A table of crystals that contain gallium with their volume per atom and density

Calculations with PBE in VASP supply the volume per atom and density of 18 crystals that contain gallium, and these values make up the table below. The mean atomic mass is given for reference. It is determined by the formula rather than by the calculations.

```
crystal,volume per atom (Å³),density (g/cm³),mean atomic mass (u)
GaIn3Bi4 (Cm),38.5,6.7,156.26
GaIn2BBi4 (P3m1),33.5,7.1,143.26
AlGa3Sb4 (Cm),30.1,5.0,90.40
Ga3InTe4 (I-42m),29.9,5.8,104.30
Ga2BiAs (P3m1),28.5,6.2,105.84
Ga7Sb5As2 (R3m),28.2,5.2,89.05
Al2Ga7InAs10 (Pm),24.2,4.8,70.30
Ga3In3AsP5 (Cm),24.0,4.5,65.29
Mg6GaSn (P4/mmm),21.6,3.2,41.78
GaSn2N (P6_3/mmc),19.7,6.8,80.29
HoGa3Cd2Co (P-4m2),19.5,8.0,93.98
GaPt6Sn (P4/mmm),16.0,17.6,169.86
Zn4GaInOs2 (R-3m),15.3,11.2,103.32
ZnGa2Cd2GeO8 (Cm),12.2,6.1,45.02
YScGaN3 (P3m1),12.0,5.7,40.93
ScGa3N4 (P-6m2),12.0,5.4,38.77
Sc3GaO6 (Cm),11.9,4.2,30.06
Ga2B3P2N3 (Cm),10.5,4.4,27.58
```

The volume per atom is largest for GaIn3Bi4, which reaches 38.5 Å³, and smallest for Ga2B3P2N3, which has 10.5 Å³. On the whole, crystals with a higher mean atomic mass also have a larger volume per atom. The tendency does not hold in every case. Compare GaPt6Sn and AlGa3Sb4: the former has the higher mean atomic mass (169.86 u against 90.40 u), but its volume per atom is smaller (16.0 Å³ against 30.1 Å³). For Ga3InTe4 and Zn4GaInOs2, the mean atomic masses are nearly equal (104.30 u, 103.32 u), whereas the volumes per atom, 29.9 Å³ and 15.3 Å³, differ markedly.